So far, 10 films with (010) faces have been calculated with PBEsol in VASP 6.6.1, and their minimum direct gap, surface energy and ionisation energy are listed in the table.

| crystal | crystal structure | film | minimum direct gap (eV) | surface energy (J/m²) | ionisation energy (eV) |
|---|---|---|---|---|---|
| OsP2(010) | Pnnm | 14.7 Å | 0.639 | 2.2 | 5.4 |
| NbAlO4(010) | Pnc2 | 9.2 Å | 2.834 | 1.9 | 7.3 |
| Zn2CdO3(010) | Imm2 | 5.0 Å | 1.248 | 1.0 | 6.2 |
| Ta2O5(010) | Cmmm | 13.0 Å | 1.913 | 0.7 | 5.6 |
| Ga3SbAs2(010) | Imm2 | 12.3 Å | 0.651 | 0.7 | 4.6 |
| Ga3InAs4(010) | Cm | 6.1 Å | 0.840 | 0.6 | 5.3 |
| Zn3HgS4(010) | Cm | 9.6 Å | 1.803 | 0.4 | 5.9 |
| SrCl2(010) | Pnnm | 10.0 Å | 5.062 | 0.3 | 7.5 |
| GeSe2(010) | Fdd2 | 9.8 Å | 1.052 | 0.2 | 5.7 |
| Hg2SeS(010) | Cm | 10.6 Å | 0.697 | 0.2 | 5.5 |

Where the minimum direct gap is larger, the ionisation energy is usually higher too. Against this trend, Ta2O5(010) has a larger minimum direct gap than Zn2CdO3(010) (1.913 eV and 1.248 eV), but its ionisation energy of 5.6 eV is lower than the 6.2 eV of Zn2CdO3(010). At 5.062 eV, the minimum direct gap of SrCl2(010) is the largest in the set, while OsP2(010) comes lowest with 0.639 eV.